# Computed mean nearest-neighbour distance and density for crystals that contain zirconium

The table lists the calculated mean nearest-neighbour distance and density of 9 crystals that contain zirconium, obtained with RPBE in the unnamed code. The column of mean atomic mass comes from the formula, not from the calculations.

```
crystal                mean nearest-neighbour distance (Å)  density (g/cm³)  mean atomic mass (u)
ZrHfTiN3 (I4mm)                                      2.204            8.650                  59.9
ZrMoN2 (P-6m2)                                       2.209            7.976                  53.8
Zr2HfTi2NbN6 (Amm2)                                  2.181            7.754                  52.8
ZrCoAs (half-Heusler)                                2.545            7.361                  75.0
ZrCoAs (P-42m)                                       2.570            7.032                  75.0
ZrTiNbN3 (I4mm)                                      2.156            6.817                  45.7
ZrCoAs (P4/nmm)                                      2.612            6.757                  75.0
ZrV2 (cubic Laves)                                   2.771            6.302                  64.4
ZrTiGe (Cmcm)                                        2.705            6.189                  70.6
```

Crystals with a larger mean nearest-neighbour distance tend to have a higher mean atomic mass. Compared with ZrCoAs (half-Heusler), ZrV2 has the larger mean nearest-neighbour distance (2.771 Å against 2.545 Å), yet its mean atomic mass is lower, at 64.4 u against 75.0 u. Likewise, ZrTiGe has a larger mean nearest-neighbour distance than ZrCoAs (P-42m) (2.705 Å vs. 2.570 Å) but a lower mean atomic mass (70.6 u vs. 75.0 u). In the table, the largest mean nearest-neighbour distance belongs to ZrV2 (2.771 Å) and the smallest mean nearest-neighbour distance to ZrTiNbN3 (2.156 Å).